Calculated values: Young's modulus, elastic constant C13, transverse speed of sound and maximum zone-centre phonon frequency without LO shift of crystals of space group P4/mmm

Listed below are the Young's modulus, elastic constant C13, transverse speed of sound and maximum zone-centre phonon frequency without LO shift of 18 crystals of space group P4/mmm. All values were calculated with MACE-MPA-0 in MACE.

```
crystal     Young's modulus (GPa)  C13 (GPa)  transverse speed of sound (km/s)  max. phonon at Γ, no LO shift (cm⁻¹)
Cs2IBr                         14        5.1                              1.13                                    83
TiTaCo2                        53      189.0                              1.33                                   208
CoPtSn4                        81       60.8                              1.80                                   185
Ti2NiRh                        90      154.1                              2.07                                   261
Sc2InCo                        98       74.5                              2.54                                   226
NdTiSO2                       125       79.7                              2.86                                   367
ZrZn2In                       150       63.2                              2.83                                   197
KYCo2O6                       153      125.8                              3.36                                   501
Ba2ScBiO6                     166       53.4                              3.16                                   567
TiAl                          179      101.7                              4.30                                   273
TiTaPb2O6                     184      104.7                              2.76                                   541
BaSr2Ta3O9                    190       97.0                              2.98                                   573
Sr2ZrRuO6                     192       90.9                              3.64                                   713
Ba2TaGaO6                     213       93.4                              3.38                                   675
KYHf2O6                       216       96.2                              3.46                                   813
TiCrN2                        229      123.8                              3.80                                   415
TaVW2                         244      202.5                              2.40                                   237
ZrHfN2                        323      151.0                              3.47                                   455
```

Among these crystals, TiAl has the highest transverse speed of sound, at 4.30 km/s, and Cs2IBr the lowest transverse speed of sound, at 1.13 km/s. The crystals with a higher Young's modulus mostly also have a higher transverse speed of sound.

Against this tendency, TaVW2 has a higher Young's modulus than KYCo2O6 (244 GPa and 153 GPa) and still a lower transverse speed of sound (2.40 km/s and 3.36 km/s). The mean transverse speed of sound is 2.26 km/s for the 4 crystals that contain cobalt and 3.02 km/s for the others.